**Formation energy and mean nearest-neighbour distance computed for crystals of space group P-6m2**

Calculated values of formation energy and mean nearest-neighbour distance for 7 crystals of space group P-6m2 follow. Method: LDA, program: GPAW 26.7.0.

| crystal | formation energy (eV/atom) | mean nearest-neighbour distance (Å) |
|---|---|---|
| Ti2NbSiC2 | -0.8405 | 2.2035 |
| ReMoS4 | -0.7840 | 2.3754 |
| HfCo6Si2Ge4 | -0.5233 | 2.3787 |
| Ga2SeS | -0.6280 | 2.3843 |
| Al3Ni | -0.2163 | 2.5151 |
| Al3Rh | -0.3869 | 2.5888 |
| Sc3Ga3In2 | -0.3772 | 2.8694 |

The formation energy ranges from -0.8405 eV/atom for Ti2NbSiC2 to -0.2163 eV/atom for Al3Ni. A higher formation energy tends to go with a larger mean nearest-neighbour distance in this set. HfCo6Si2Ge4 and Ga2SeS go against this: HfCo6Si2Ge4 has the higher formation energy (-0.5233 eV/atom against -0.6280 eV/atom), yet its mean nearest-neighbour distance is smaller, 2.3787 Å against 2.3843 Å.